**Films that contain indium: calculated band gap, electron affinity and ionisation energy**

For 10 films that contain indium, the band gap, electron affinity and ionisation energy were calculated with PBE. The program used was VASP 6.6.1. The table below shows the results.

| crystal | crystal structure | film | band gap (eV) | electron affinity (eV) | ionisation energy (eV) |
|---|---|---|---|---|---|
| ScAl2InO6(001) | P2_1/c | 7.7 Å | 1.35 | 4.6 | 5.947 |
| Ga2In3P5(100) | I-4m2 | 6.1 Å | 0.51 | 4.7 | 5.159 |
| ScIn3O6(0001) | – | 10 Å, Sc at the surface | 1.93 | 4.5 | 6.448 |
| Al2Ga3InN6(100) | – | 10 Å, In at the surface | 1.42 | 4.0 | 5.450 |
| Ga2InAs3(11-20) | P3m1 | 8.3 Å | 0.97 | 4.0 | 4.946 |
| In2O3(0001) | – | 10 Å, In at the surface | 1.36 | 5.0 | 6.394 |
| GaInP2(11-20) | R3m | 6.1 Å | 0.63 | 4.7 | 5.308 |
| VInO4(010) | P2/c | 11.5 Å | 1.65 | 5.3 | 6.911 |
| InAs(10-10) | wurtzite | 7.5 Å | 0.79 | 4.1 | 4.926 |
| MgAlInO4(11-20) | R3m | 6.6 Å | 1.79 | 4.0 | 5.838 |

The band gap is largest for ScIn3O6(0001), at 1.93 eV, and smallest for Ga2In3P5(100), at 0.51 eV. When the crystals are compared by band gap, those with a larger band gap mostly also have a higher ionisation energy. Al2Ga3InN6(100) and ScAl2InO6(001) do not follow this tendency. Al2Ga3InN6(100) has the larger band gap (1.42 eV against 1.35 eV), but its ionisation energy is lower (5.450 eV against 5.947 eV). A further exception is Ga2InAs3(11-20) compared with GaInP2(11-20). The band gap of Ga2InAs3(11-20) is larger (0.97 eV versus 0.63 eV), while its ionisation energy is lower (4.946 eV versus 5.308 eV). Split the table in two groups. The 5 crystals that contain oxygen have a mean band gap of 1.62 eV, and all others have a mean of 0.86 eV.